**Distance to the site's neighbours and change in volume per atom: results for point defects in crystals that contain selenium**

The table below lists distance to the site's neighbours and change in volume per atom for 9 point defects in crystals that contain selenium, calculated with r2SCAN in the unnamed plane-wave code.

| crystal | crystal structure | defect | mean distance to neighbours (Å) | change in volume (%) |
|---|---|---|---|---|
| Cd2Hg3Te3Se2 | Cm | P-doped, cell of 30 atoms | 2.497 | -1.30 |
| ZnCd3Te2Se2 | P3m1 | Cu-doped, cell of 32 atoms | 2.546 | -0.86 |
| Ag4TeSe5 | I4/m | S-doped, cell of 30 atoms | 2.751 | -0.50 |
| ThGeSe | I4/mmm | 25% Cl | 3.097 | -0.48 |
| Cu3SbSe4 | I-42m | Sn-doped, cell of 32 atoms | 2.579 | -0.40 |
| Sc2Ge2Te4Se | Cm | Zn-doped, cell of 36 atoms | 2.965 | 0.32 |
| Mg2Cd3Se4S | Imm2 | Cl-doped, cell of 30 atoms | 2.769 | 1.51 |
| ZnCd3HgSe5 | Cm | Br-doped, cell of 40 atoms | 2.918 | 1.72 |
| InCuSe2 | I-42d | 10% W | 2.421 | 1.91 |

Change in volume per atom is largest for InCuSe2 with 10% W (1.91 %) and smallest for P-doped Cd2Hg3Te3Se2 (-1.30 %). No clear link between change in volume per atom and distance to the site's neighbours appears in these data. Averaged over the 4 crystals that contain tellurium, change in volume per atom is -0.58 %. Over the other crystals it is 0.85 %.